**Point defects in crystals that contain sodium: maximum gap near the Fermi level and defect formation energy**

Listed here are 8 point defects in crystals that contain sodium and their maximum gap near the Fermi level and defect formation energy, each value calculated by GPAW with PBEsol.

| crystal | crystal structure | defect | max. gap near the Fermi level (eV) | defect formation energy (eV) |
|---|---|---|---|---|
| NaCuO | I4/mmm | O vacancy, cell of 35 atoms | 1.406 | 3.962 |
| Na3Cr3GeO8 | P2/m | Cr vacancy (site 2 of 2), cell of 29 atoms | 0.776 | 3.912 |
| NaI | rock salt | Na vacancy, cell of 31 atoms | 3.645 | 3.653 |
| NaLiY2Se4 | C2/m | Li vacancy, cell of 31 atoms | 1.643 | 3.075 |
| Na2Te | antifluorite | Na interstitial, cell of 25 atoms | 1.820 | 2.158 |
| NaBiSe2 | R3m | Se-on-Bi antisite, cell of 32 atoms | 0.436 | 1.676 |
| KNaMg2As2 | P4mm | Na-on-Mg antisite, cell of 24 atoms | 0.912 | 1.506 |
| Na2S | antifluorite | Na vacancy, cell of 47 atoms | 2.444 | 1.377 |

No clear relation between maximum gap near the Fermi level and defect formation energy shows in this table. The O vacancy in NaCuO has the highest defect formation energy at 3.962 eV. The Na vacancy in Na2S has the lowest defect formation energy at 1.377 eV.

All defects are neutral, with energies referred to atoms exchanged with the pure elements.